## Maximum atomic spin moment and density of states near the Fermi level calculated for films that contain chromium

Listed here are 10 films that contain chromium together with their maximum atomic spin moment and density of states near the Fermi level, which were obtained from r2SCAN calculations in VASP 6.6.1. Prior to computing the properties, each structure was relaxed with PBE.

```
crystal            crystal structure                     film  max. spin moment of an atom (μB)  DOS within 0.2 eV of the Fermi level (states/eV per atom)
Sr2CrO4(001)                  I4/mmm                   19.1 Å                               2.0                                                      0.460
Ti2CrN3(10-10)                 P-3m1                   10.4 Å                               2.6                                                      0.394
CrP(001)                        Pnma                    8.9 Å                               2.6                                                      0.540
TiCrN2(110)                   P4/mmm                    8.4 Å                               3.0                                                      0.287
ZrTiCrN3(010)                   Imm2                    8.8 Å                               3.2                                                      0.279
Mn3Cr2Al5Ge5(100)                  –  10 Å, Cr at the surface                               3.3                                                      0.520
Cr2AsP(010)                        –    7 Å, P at the surface                               3.3                                                      0.382
CrAs(010)                          –   7 Å, As at the surface                               3.4                                                      0.375
Cr2SbAs(010)                       –   7 Å, Sb at the surface                               3.5                                                      0.489
CrAu4(110)                      I4/m                    9.3 Å                               3.9                                                      0.382
```

For these entries, knowing the maximum atomic spin moment does not allow the density of states near the Fermi level to be judged in any clear way. Splitting the table into the 3 crystals that contain titanium and the rest gives mean values of density of states near the Fermi level of 0.320 states/eV per atom and 0.450 states/eV per atom, respectively. With 0.540 states/eV per atom, CrP(001) shows the highest density of states near the Fermi level in the table, while the lowest density of states near the Fermi level, 0.279 states/eV per atom, belongs to ZrTiCrN3(010).